Using GPAW with PBEsol, we computed the elastic constant C33 and bulk modulus of 9 crystals that contain germanium. The table gives the values. The mean atomic mass needed no calculation beyond the formula.

```
crystal     structure  mean atomic mass (u)  C33 (GPa)  bulk modulus (GPa)
TaRuGe          P-6m2                118.22      421.6                 240
HfGeO4        P-42_1m                 52.52      481.3                 227
Si2GeC3          P3m1                 27.47      508.0                 211
ZrTaGe2          R-3m                104.36      177.2                 141
Si7Ge           I-42m                 33.65      153.2                  92
CdGeP2          I-42d                 61.75      101.2                  75
Ga2CdGeAs4      I-42m                 78.02       94.0                  65
GeSnTeS           R3m                 87.75       54.7                  46
GePb         wurtzite                139.91       79.8                  43
```

The highest elastic constant C33 in the table was found for Si2GeC3, at 508.0 GPa. The lowest elastic constant C33 was that of GeSnTeS, at 54.7 GPa. There was a general trend in the table for the elastic constant C33 to be higher when the bulk modulus was higher. The trend did not hold for TaRuGe and Si2GeC3: TaRuGe had the higher bulk modulus (240 GPa, against 211 GPa for Si2GeC3), but its elastic constant C33, 421.6 GPa, was lower than that of Si2GeC3, 508.0 GPa.